**Films with (311) faces: density of states near the Fermi level and work function**

The density of states near the Fermi level and work function of 9 films with (311) faces were calculated with PBEsol in VASP, and the results are collected in the following table.

```
crystal,crystal structure,film,DOS within 0.2 eV of the Fermi level (states/eV per atom),work function (eV)
Pd(311),fcc,10.5 Å,2.1,5.0
La(311),fcc,10.8 Å,1.7,3.0
Rh4Ru(311),–,"11 Å, Ru at the surface",1.5,4.8
Sr(311),bcc,8.0 Å,1.5,2.5
AlNi3(311),Cu3Au type,4.2 Å,1.2,4.7
Al2Pd(311),antifluorite,8.9 Å,0.5,4.4
AuGe2(311),fluorite,7.5 Å,0.3,4.6
Ag2Au5(311),–,"9 Å, Ag at the surface",0.3,4.5
Cu(311),fcc,10.7 Å,0.3,4.6
```

With 5.0 eV, Pd(311) has the largest work function of all entries, whereas the work function of Sr(311), 2.5 eV, is the smallest. Neither a rising nor a falling trend of the work function with the density of states near the Fermi level can be identified in these data.